# Films that contain silicon: work function, surface energy and mean nearest-neighbour distance

For 13 films that contain silicon, work function, surface energy and mean nearest-neighbour distance were calculated with r2SCAN in the unnamed code and are tabulated below.

```
crystal         crystal structure    film  work function (eV)  surface energy (J/m²)  mean nearest-neighbour distance (Å)
CoIrSi4(101)               P4/mmm  12.8 Å                5.15                   1.24                                 2.29
CoNiSi2(100)                 P2_1   8.8 Å                5.06                   2.09                                 2.25
SnGeSiC(11-20)                R3m   5.7 Å                4.96                   1.31                                 2.05
PdSi(100)                    Pnma  11.1 Å                4.88                   1.67                                 2.41
HfNi2Si2(100)              I4/mmm   5.6 Å                4.69                   2.41                                 2.33
CoNiSi4(10-10)               R-3m   4.4 Å                4.61                   1.91                                 2.25
RuSi(001)                   P2_13   9.3 Å                4.60                   2.30                                 2.40
WMoSi4(100)                  Cmmm  11.4 Å                4.17                   2.38                                 2.54
ZrPtSi2(100)               Pmn2_1   8.1 Å                4.15                   1.21                                 2.53
MoSi2(110)                 I4/mmm  13.5 Å                4.10                   2.29                                 2.55
ThCoSi3(100)                 I4mm   8.3 Å                3.85                   1.39                                 2.40
TiSi(010)                    Cmmm   8.4 Å                3.54                   1.21                                 2.64
BaSi(100)                    Cmcm   4.9 Å                2.35                   0.73                                 2.80
```

Where the mean nearest-neighbour distance is larger, the work function is usually smaller. Counter to this, the work function of WMoSi4(100) (4.17 eV) is larger than that of ThCoSi3(100) (3.85 eV), although WMoSi4(100) has the larger mean nearest-neighbour distance (2.54 Å against 2.40 Å). The work function ranges from 2.35 eV for BaSi(100) to 5.15 eV for CoIrSi4(101).